# Elastic constant C44, lattice parameter a and shear modulus of crystals of space group P-6m2 that contain oxygen

Listed below are 6 crystals of space group P-6m2 that contain oxygen with their elastic constant C44, lattice parameter a and shear modulus, as obtained from PBE calculations in VASP.

```
crystal    C44 (GPa)  a (Å)  shear modulus (GPa)
Al2InCuO4         43   2.91                82.77
Sc2InCuO4         27   3.22                52.65
ScAlIn2O6         78   3.40                68.32
MgZnO2            82   3.51                50.78
CaZnO2            61   3.80                34.36
Ca3ZnO4           59   3.94                29.99
```

For most crystals in the table, a higher shear modulus is accompanied by a smaller lattice parameter a. Against this tendency, the lattice parameter a of ScAlIn2O6 (3.40 Å) is larger than that of Sc2InCuO4 (3.22 Å), even though the shear modulus of ScAlIn2O6 (68.32 GPa) is higher than that of Sc2InCuO4 (52.65 GPa). When the table is divided into the 3 crystals that contain indium and the rest, mean values of the shear modulus of 67.91 GPa and 38.38 GPa are found. The highest shear modulus in the table is found for Al2InCuO4 (82.77 GPa), the lowest for Ca3ZnO4 (29.99 GPa).